The following net spin moments per atom of 14 crystals that contain manganese were calculated with Quantum ESPRESSO at the PBE level. The mean atomic mass needs no calculation of the crystal and is derived from the formula alone.

```
crystal         structure  mean atomic mass (u)  net moment per atom (μB)
VMnO4              P2_1/c                  28.3                      0.67
MnFeNi5Pt            Amm2                  74.9                      1.26
MnGaNiAg             P4mm                  72.8                      0.82
MnSe                 R-3m                  67.0                      0.00
KYMn2O6             P-6m2                  33.4                      0.60
MnFe3Co2Ni2          Fmmm                  57.2                      2.07
MnBO3                R-3c                  22.7                      0.80
Mn2PF                R-3m                  40.0                      0.00
MnNiBi2             P-3m1                 132.9                      1.02
Mn6Co2CN           P4/mmm                  47.4                      1.87
MnFe2Co2Ni7          Pmmm                  57.9                      1.36
MnCoB2             Pmn2_1                  33.9                      0.50
MnNiAs       half-Heusler                  62.9                      1.33
MgMnNi4Sn2         P4/mmm                  68.9                      0.51
```

Sorting by mean atomic mass does not bring the net spin moments per atom into any clear order. For the 3 crystals that contain iron, the mean net spin moment per atom comes to 1.56 μB, while the other crystals give 0.74 μB.

Calculations of this kind do not show whether all of these crystals can be made. Some of them exist only on paper.